The table lists the band gaps of 12 crystals with the zinc-blende structure, as calculated with PBEsol in ABINIT. The geometries used here had been relaxed with PBE. The mean atomic mass given in the table is derived from the formula, not from the calculations.

| crystal | band gap (eV) | mean atomic mass (u) |
|---|---|---|
| PbTe | 0.56 | 167.40 |
| InBi | 0.00 | 161.90 |
| TaGe | 0.00 | 126.79 |
| InSb | 0.00 | 118.29 |
| GeSn | 0.00 | 95.67 |
| InAs | 0.00 | 94.87 |
| InP | 0.34 | 72.90 |
| TiGe | 0.21 | 60.25 |
| GaP | 1.49 | 50.35 |
| AlP | 1.48 | 28.98 |
| BP | 1.14 | 20.89 |
| SiC | 1.25 | 20.05 |

Where the band gap is larger, the mean atomic mass is, as a rule, lower. An exception is formed by PbTe and InAs: the band gap of PbTe (0.56 eV) is larger than that of InAs (0.00 eV), yet its mean atomic mass (167.40 u) is higher than that of InAs (94.87 u). The mean band gap amounts to 1.11 eV among the 4 crystals that contain phosphorus and to 0.25 eV among the rest.